# Calculated band gap, volume per atom and lattice parameter c for crystals of space group P6_3mc

Each row gives band gap, volume per atom and lattice parameter c for one of 9 crystals of space group P6_3mc. The numbers were calculated with r2SCAN+D4, using VASP.

| crystal | band gap (eV) | volume per atom (Å³) | c (Å) |
|---|---|---|---|
| Ga2InSb3 | 0.000 | 30.6 | 21.89 |
| Ga2InAs3 | 0.346 | 24.4 | 20.27 |
| Ga2InP3 | 1.309 | 21.8 | 19.54 |
| In2TeSe | 0.600 | 33.1 | 17.53 |
| Al2TeSe | 1.301 | 28.3 | 17.04 |
| Ga2TeSe | 0.875 | 27.6 | 16.52 |
| GaInS2 | 1.489 | 24.0 | 16.03 |
| Ga2SeS | 1.696 | 23.1 | 15.87 |
| BiTeI | 1.510 | 39.0 | 14.17 |

On the whole, the lattice parameter c is smaller in crystals whose band gap is larger. Compare Ga2InP3 (band gap 1.309 eV, lattice parameter c 19.54 Å) with Ga2TeSe (band gap 0.875 eV, lattice parameter c 16.52 Å). Here the crystal with the larger band gap has the larger lattice parameter c. 5 crystals in the table contain indium. Their mean lattice parameter c is 19.05 Å, compared with 15.90 Å for the remaining ones. The series Ga2InP3 19.54 Å, Ga2InAs3 20.27 Å, Ga2InSb3 21.89 Å changes one element down a group. The lattice parameter c goes up with every step.